## Crystals that contain phosphorus, computed densities

The table holds calculated densities of 8 crystals that contain phosphorus. Method: r2SCAN. Program: the unnamed code. Unlike the other values, the mean atomic mass is fixed by the formula.

```
crystal            density (g/cm³)  mean atomic mass (u)
HfMoPC (P3m1)                9.588                 79.36
In4SbAs2P (Cmmm)             6.679                 95.23
Ga6Sb2AsP3 (Pm)              4.927                 69.14
GaIn5P6 (P31m)               4.638                 69.14
Ga5As2P3 (Imm2)              4.631                 59.14
AlInP2 (P-4m2)               3.683                 50.94
CuAgSi4P6 (Cm)               3.491                 39.13
AlP (zinc blende)            2.341                 28.98
```

A higher mean atomic mass mostly goes with a higher density. In4SbAs2P does not follow this. Its mean atomic mass is higher than that of HfMoPC, 95.23 u against 79.36 u. Yet its density is lower: 6.679 g/cm³ against 9.588 g/cm³. Volume per atom: 23.7 Å³ for In4SbAs2P, 13.7 Å³ for HfMoPC. This difference outweighs the heavier atoms of In4SbAs2P. So In4SbAs2P is less dense. Density is mean atomic mass over volume per atom. HfMoPC has the highest density in the table, 9.588 g/cm³. The lowest density belongs to AlP, with 2.341 g/cm³.